### Calculated gap between filled and empty levels and maximum atomic spin moment: point defects in crystals that contain silicon

Each row holds one of 14 point defects in crystals that contain silicon. The columns give gap between filled and empty levels and maximum atomic spin moment. The values come from calculations with r2SCAN in VASP. The structures used here come from an earlier relaxation with PBEsol.

\begin{tabular}{lrrrr}
\hline
crystal & crystal structure & defect & gap between filled and empty levels (eV) & max. spin moment of an atom (μB) \\
\hline
SiGe & zinc blende & Co-doped, cell of 32 atoms & 0.00 & 1.22 \\
Si3N4 & P6\_3/m & Si vacancy, cell of 27 atoms & 0.00 & 0.73 \\
Si3Ge3N8 & Pm & Si vacancy (site 2 of 3), cell of 27 atoms & 0.00 & 0.69 \\
SiGeO4 & Cmmm & 6.25\% N, +2\% biaxial strain in the (001) plane & 1.72 & 0.62 \\
SiO2 & Ima2 & 12.5\% N & 1.66 & 0.58 \\
Ca3SiO5 & R3m & As-doped, cell of 27 atoms & 0.00 & 0.36 \\
SiC & wurtzite & 25\% Sb, −0.75\% biaxial strain in the (0001) plane & 0.34 & 0.36 \\
MgSiN2 & I-42d & Mg vacancy, cell of 31 atoms & 0.59 & 0.34 \\
SiSnSe2S2 & C2 & 25\% Cl & 0.42 & 0.32 \\
Si2GeN4 & P2\_1/m & 25\% Sb & 0.05 & 0.30 \\
Zn2SiO4 & I-42d & Zn vacancy, cell of 27 atoms & 0.00 & 0.22 \\
Si3GeO8 & P-4 & Sb-doped, cell of 24 atoms & 0.73 & 0.22 \\
Si & diamond & Si vacancy, cell of 31 atoms & 0.00 & 0.14 \\
SiGe7 & P3m1 & Si vacancy, cell of 31 atoms & 0.00 & 0.00 \\
\hline
\end{tabular}

No clear link between the gap between filled and empty levels and the maximum atomic spin moment appears in these data. Of the crystals in the table, Co-doped SiGe has the largest maximum atomic spin moment, at 1.22 μB. The smallest maximum atomic spin moment belongs to the Si vacancy in SiGe7, at 0.00 μB.